**Computed elastic constant C11 and transverse speed of sound for a set of crystals of three elements**

The table below summarises the elastic constant C11 and transverse speed of sound of 13 crystals of three elements. All values were obtained from Stillinger-Weber calculations performed in LAMMPS.

| crystal | structure | C11 (GPa) | transverse speed of sound (km/s) |
|---|---|---|---|
| HgCdTe2 | P6_3mc | 66.60 | 1.566 |
| Hg2TeS | R3m | 70.65 | 1.419 |
| ZnCdTe2 | R3m | 83.65 | 1.875 |
| ZnHg3Se4 | P3m1 | 89.12 | 1.625 |
| Hg3SeS2 | R3 | 93.76 | 1.677 |
| Hg6SeS5 | P3m1 | 98.20 | 1.724 |
| Hg5SeS4 | I-4m2 | 98.27 | 1.713 |
| ZnHgSe2 | P6_3mc | 100.40 | 1.798 |
| Zn6Te5S | P31m | 104.55 | 2.138 |
| Zn8Se3S5 | P3m1 | 123.50 | 2.580 |
| ZnCd2S3 | I-4m2 | 131.19 | 2.753 |
| Zn5Cd3S8 | P3m1 | 138.39 | 2.814 |
| Zn6TeS5 | P3m1 | 178.91 | 2.779 |

The highest transverse speed of sound in the table belongs to Zn5Cd3S8 (2.814 km/s), and the lowest to Hg2TeS (1.419 km/s). On the whole, the data show a positive tendency, with a higher elastic constant C11 mostly found alongside a higher transverse speed of sound.

One exception is ZnCdTe2 relative to Hg5SeS4. The transverse speed of sound is 1.875 km/s for ZnCdTe2 and 1.713 km/s for Hg5SeS4, but the elastic constant C11 of ZnCdTe2, 83.65 GPa, is lower than the 98.27 GPa of Hg5SeS4. Among the 7 crystals that contain mercury, the mean transverse speed of sound is 1.646 km/s. The remaining crystals have a mean of 2.490 km/s.